# Aluminium-doped crystals that contain oxygen, calculated change in volume per atom, distance to the site's neighbours, substitution energy and gap between filled and empty levels

For 6 aluminium-doped crystals that contain oxygen, VASP calculations at the PBEsol level give the change in volume per atom, distance to the site's neighbours, substitution energy and gap between filled and empty levels shown below.

| crystal | crystal structure | defect | change in volume (%) | mean distance to neighbours (Å) | substitution energy (eV) | gap between filled and empty levels (eV) |
|---|---|---|---|---|---|---|
| LiTi2InO6 | R3 | Al-doped, cell of 40 atoms | -2.8 | 1.97 | -3.2 | 3.3 |
| ZnO | zinc blende | Al-doped, cell of 32 atoms | -0.2 | 1.80 | -3.1 | 0.0 |
| Ga4GeO8 | C2/m | Al-doped, cell of 26 atoms | -1.4 | 1.93 | -2.9 | 2.4 |
| Mg4ZnCdO6 | P-3m1 | Al-doped, cell of 48 atoms | 0.4 | 1.99 | -2.1 | 0.0 |
| MgO | wurtzite | Al-doped, cell of 36 atoms | 0.6 | 1.81 | 0.6 | 0.0 |
| YAuO2 | P6_3/mmc | Al-doped, cell of 32 atoms | -4.3 | 1.99 | 2.6 | 1.8 |

By and large, the crystals with the larger change in volume per atom are those with the smaller gap between filled and empty levels. Compare Al-doped LiTi2InO6 with Al-doped YAuO2. With -2.8 %, Al-doped LiTi2InO6 has the larger change in volume per atom (against -4.3 %), yet its gap between filled and empty levels of 3.3 eV is larger than the 1.8 eV of Al-doped YAuO2.

All defects are neutral, with energies referring to atoms exchanged with the pure elements.